## Density, volume per atom and density of states near the Fermi level of crystals of space group Pmm2

For 16 crystals of space group Pmm2, the density, volume per atom and density of states near the Fermi level were calculated with PBEsol using VASP, and the results are given below.

```
crystal     density (g/cm³)  volume per atom (Å³)  DOS within 0.2 eV of the Fermi level (states/eV per atom)
RbCeSeO               4.368                 30.47                                                        1.5
GaBiAsP               5.890                 27.11                                                        0.3
In2B2Sb3As            5.968                 24.05                                                        0.2
In3Ag3SnSb            8.197                 23.01                                                        0.4
Al3GaP4               2.912                 19.57                                                        0.2
SiGe2C                4.644                 16.57                                                        0.2
HfTi2VSi4             6.125                 14.83                                                        0.6
Pt2Ir2WMo3           17.560                 14.73                                                        0.5
CoCuAg2              10.068                 13.95                                                        1.0
AlB3Sb2N2             5.142                 13.36                                                        0.2
AuMo2BiO6             8.947                 12.88                                                        0.4
Cu5AgPtRu            11.690                 12.82                                                        0.5
TiTaSn2O6             7.324                 12.75                                                        0.3
CoCu5AgPt            11.351                 12.43                                                        0.8
Zr2HfTiN4             8.671                 11.13                                                        0.4
TaMoCN               12.002                 10.48                                                        0.1
```

At the upper end of the range of volume per atom lies RbCeSeO with 30.47 Å³. At the lower end lies TaMoCN with 10.48 Å³. In general, a higher density goes with a smaller volume per atom in this table, although the relation does not hold for every pair.

Against this tendency, the volume per atom of Pt2Ir2WMo3 (14.73 Å³) is larger than that of Zr2HfTiN4 (11.13 Å³), even though the density of Pt2Ir2WMo3 (17.560 g/cm³) is higher than that of Zr2HfTiN4 (8.671 g/cm³). The higher density of Pt2Ir2WMo3 compared with Zr2HfTiN4 is explained by its mean atomic mass, 155.79 u against 58.10 u, which outweighs its larger volume per atom. Another exception is given by In3Ag3SnSb and AlB3Sb2N2. Although the density of In3Ag3SnSb is higher than that of AlB3Sb2N2 (8.197 g/cm³ against 5.142 g/cm³), the volume per atom of In3Ag3SnSb is larger (23.01 Å³ against 13.36 Å³). For In3Ag3SnSb, the volume per atom is larger than for AlB3Sb2N2, yet the density is higher. This follows from the heavier atoms of In3Ag3SnSb, with a mean atomic mass of 113.57 u compared with 41.37 u. Of the crystals listed, 3 contain nitrogen. Their mean volume per atom is 11.66 Å³, against 18.09 Å³ for the remaining entries.